The table lists the shear modulus, elastic constant C11, elastic constant C12 and elastic constant C44 of 6 crystals of two elements. All values were calculated with PBE+D3 in VASP 6.6.1.

\begin{tabular}{lrrrr}
\hline
crystal & shear modulus (GPa) & C11 (GPa) & C12 (GPa) & C44 (GPa) \\
\hline
SiC (P6\_3mc) & 189 & 497.5 & 107.6 & 160.6 \\
BP (zinc blende) & 166 & 347.2 & 75.8 & 190.7 \\
GaSb (zinc blende) & 30 & 76.3 & 35.2 & 37.8 \\
InSe (P6\_3/mmc) & 14 & 61.3 & 20.7 & 8.5 \\
InSb (zinc blende) & 20 & 58.2 & 32.2 & 26.5 \\
Li3Pb (Fm-3m) & 19 & 37.3 & 23.6 & 35.1 \\
\hline
\end{tabular}

SiC has the highest shear modulus in the table, 189 GPa. InSe has the lowest shear modulus, 14 GPa. Sorted by elastic constant C12, the crystals stand in the same order as sorted by shear modulus. There is no exception.